# Volume per atom, density, formation energy and density of states near the Fermi level for a set of crystals of space group R-3m: calculated values

Calculations with WC in GPAW 26.7.0 were carried out for 6 crystals of space group R-3m. The table gives the resulting volume per atom, density, formation energy and density of states near the Fermi level.

```
crystal  volume per atom (Å³)  density (g/cm³)  formation energy (eV/atom)  DOS within 0.2 eV of the Fermi level (states/eV per atom)
CrFe3                  11.008             8.28                        0.06                                                      1.139
AlCo                   12.053             5.92                       -0.25                                                      0.963
NbMo                   16.837             9.31                        0.26                                                      0.902
NbW                    17.022            13.50                        0.36                                                      0.892
InFe6Si                11.944             8.31                       -0.07                                                      0.819
AuSn                   22.486            11.66                       -0.17                                                      0.430
```

The highest density of states near the Fermi level in the table belongs to CrFe3 (1.139 states/eV per atom), the lowest to AuSn (0.430 states/eV per atom). As a rule, the crystals whose volume per atom is larger are those whose density of states near the Fermi level is lower. The tendency is not without exceptions. One departure from the trend concerns NbMo and InFe6Si. With a volume per atom of 16.837 Å³, NbMo lies above InFe6Si at 11.944 Å³, but its density of states near the Fermi level, 0.902 states/eV per atom, is higher than that of InFe6Si, 0.819 states/eV per atom.